**Net spin moment per atom, degree of spin polarisation near the Fermi level and density of states near the Fermi level across crystals that contain ruthenium**

Using PBE+rVV10L as implemented in VASP 6.6.1, we obtain the net spin moment per atom, degree of spin polarisation near the Fermi level and density of states near the Fermi level of 10 crystals that contain ruthenium, shown in the table. All crystal structures are relaxed beforehand with PBEsol. The calculations do not produce the mean atomic mass, which follows from the chemical formula.

| crystal | structure | mean atomic mass (u) | net moment per atom (μB) | degree of spin polarisation (%) | DOS within 0.2 eV of the Fermi level (states/eV per atom) |
|---|---|---|---|---|---|
| BaRuO3 | cubic perovskite | 57.28 | 0.326 | 0.5 | 0.537 |
| SrRuO3 | cubic perovskite | 47.34 | 0.366 | 1.2 | 0.460 |
| CaRuO3 | cubic perovskite | 37.83 | 0.388 | 5.2 | 0.415 |
| RuPbO3 | cubic perovskite | 71.25 | 0.301 | 7.9 | 0.533 |
| Ta2CoRu | P4/mmm | 130.48 | 0.374 | 10.4 | 0.990 |
| Sr2TiRuO6 | P4/mmm | 42.02 | 0.065 | 20.9 | 0.337 |
| Sr2ZrRuO6 | P4/mmm | 46.35 | 0.193 | 25.1 | 0.283 |
| SrRuO3 | I4/mcm | 47.34 | 0.355 | 26.9 | 0.464 |
| SrRuS3 | Imma | 56.97 | 0.352 | 33.3 | 0.770 |
| SrRuO3 | Imma | 47.34 | 0.378 | 37.7 | 0.415 |

Across the table, the net spin moment per atom does not follow the density of states near the Fermi level in any clear way.